Calculated density of states near the Fermi level and Fermi velocity of crystals of space group Pmm2 that contain sulfur

For 7 crystals of space group Pmm2 that contain sulfur, the density of states near the Fermi level and Fermi velocity were calculated in VASP 6.6.1 with PBEsol, and the table collects the results. Structural relaxation had been done separately, with LDA.

```
crystal  DOS within 0.2 eV of the Fermi level (states/eV per atom)  mean Fermi velocity (×10⁵ m/s)
Ru2SN                                                        0.566                           3.478
RbTiSeS                                                      0.644                           1.319
KTiSeS                                                       0.635                           1.301
Ru2SbS                                                       0.537                           3.609
Ru2PS                                                        0.575                           3.310
Ru2AsS                                                       0.512                           3.587
CsTiSeS                                                      0.687                           1.374
```

CsTiSeS had the highest density of states near the Fermi level, 0.687 states/eV per atom, and Ru2AsS the lowest, 0.512 states/eV per atom. Where the Fermi velocity was higher, the density of states near the Fermi level was usually lower. A counterexample was CsTiSeS compared with KTiSeS. Its Fermi velocity of 1.374 ×10⁵ m/s exceeded the 1.301 ×10⁵ m/s of KTiSeS, but its density of states near the Fermi level of 0.687 states/eV per atom was higher than the 0.635 states/eV per atom of KTiSeS. In the series KTiSeS 0.635 states/eV per atom, RbTiSeS 0.644 states/eV per atom, CsTiSeS 0.687 states/eV per atom, where one element moved down its group, the density of states near the Fermi level rose at each step. Across the table, the 3 crystals that contain selenium had a mean density of states near the Fermi level of 0.655 states/eV per atom, and the others one of 0.547 states/eV per atom. Some of these crystals exist only on paper, and the calculations did not show whether all of them can be made.